The defect formation energy and gap between filled and empty levels tabulated here were calculated for 10 point defects in crystals that contain rubidium. The calculations used PBE and were run in Quantum ESPRESSO.

| crystal | crystal structure | defect | defect formation energy (eV) | gap between filled and empty levels (eV) |
|---|---|---|---|---|
| RbLaS2 | R-3m | Rb vacancy, −2% biaxial strain in the (0001) plane, cell of 27 atoms | 3.4 | 0.000 |
| Rb3K3Au2O2 | P-4m2 | K-on-Rb antisite (site 1 of 2), cell of 30 atoms | -0.1 | 0.235 |
| RbLi6BiO6 | R-3m | Li vacancy, cell of 27 atoms | 4.2 | 0.000 |
| Rb2Sn2O3 | R-3m | O vacancy, cell of 27 atoms | 3.9 | 0.549 |
| Cs3RbCl4 | Cmmm | Cs-on-Rb antisite, cell of 32 atoms | -0.1 | 5.018 |
| RbClO3 | R3m | O vacancy, cell of 34 atoms | 1.0 | 3.341 |
| RbAlSiO4 | P6_3 | Si vacancy, cell of 41 atoms | 15.7 | 0.000 |
| Rb3NaMg4F12 | Im-3m | H interstitial, cell of 41 atoms | 2.7 | 3.321 |
| RbBe2BO3F2 | R32 | B vacancy, cell of 35 atoms | 11.4 | 0.000 |
| CsRbGeF6 | F-43m | Cs vacancy, cell of 35 atoms | 7.1 | 0.000 |

The gap between filled and empty levels and the defect formation energy broadly move in opposite directions: entries whose gap between filled and empty levels is larger mostly have a defect formation energy that is lower. One departure from the trend involves the H interstitial in Rb3NaMg4F12 and the K-on-Rb antisite in Rb3K3Au2O2. The gap between filled and empty levels is 3.321 eV for the H interstitial in Rb3NaMg4F12 and 0.235 eV for the K-on-Rb antisite in Rb3K3Au2O2, whereas the defect formation energy is 2.7 eV and -0.1 eV respectively, so the defect formation energy of the H interstitial in Rb3NaMg4F12 is higher despite its larger gap between filled and empty levels.

Each defect is neutral, and the energies given correspond to exchange of atoms with the pure elements.